What follows is a table of 14 films that contain copper. The density of states near the Fermi level and work function given for each were calculated in VASP with r2SCAN. A word on the structures: they were relaxed with PBE before the calculations reported here.

\begin{tabular}{lrrrr}
\hline
crystal & crystal structure & film & DOS within 0.2 eV of the Fermi level (states/eV per atom) & work function (eV) \\
\hline
Ca3Cu2Cl2O4(101) & I4/mmm & 3.8 Å & 0.28 & 5.2 \\
CuSe2(100) & Pnnm & 10.1 Å & 0.61 & 5.2 \\
TlCu2Te2(101) & I4/mmm & 11.7 Å & 0.42 & 5.1 \\
Al2NiCu(110) & P4/mmm & 8.3 Å & 0.36 & 4.8 \\
NiCuRu(110) & I4mm & 5.5 Å & 1.42 & 4.7 \\
AlCu3(100) & Pmmn & 4.2 Å & 0.40 & 4.7 \\
CuAg2Sn(100) & Pmn2\_1 & 9.5 Å & 0.24 & 4.5 \\
Al4CuRu(11-20) & R-3m & 4.1 Å & 0.74 & 4.4 \\
AlNiCu(010) & Imm2 & 6.6 Å & 0.52 & 4.4 \\
Al2Cu(100) & C2/m & 6.7 Å & 0.50 & 4.3 \\
Cu4Pt(001) & Immm & 13.2 Å & 0.39 & 4.3 \\
Al2CuAg(11-20) & R3m & 4.3 Å & 0.37 & 4.2 \\
YCu(110) & CsCl type & 14.7 Å & 0.73 & 3.3 \\
LaCuSbO(100) & P4/nmm & 8.2 Å & 0.33 & 2.9 \\
\hline
\end{tabular}

The density of states near the Fermi level and the work function do not appear to be related in any clear way for these crystals. For Al4CuRu(11-20) the density of states near the Fermi level is 0.74 states/eV per atom, for YCu(110) it is 0.73 states/eV per atom, hardly different. The work function of the two, 4.4 eV and 3.3 eV, differs clearly.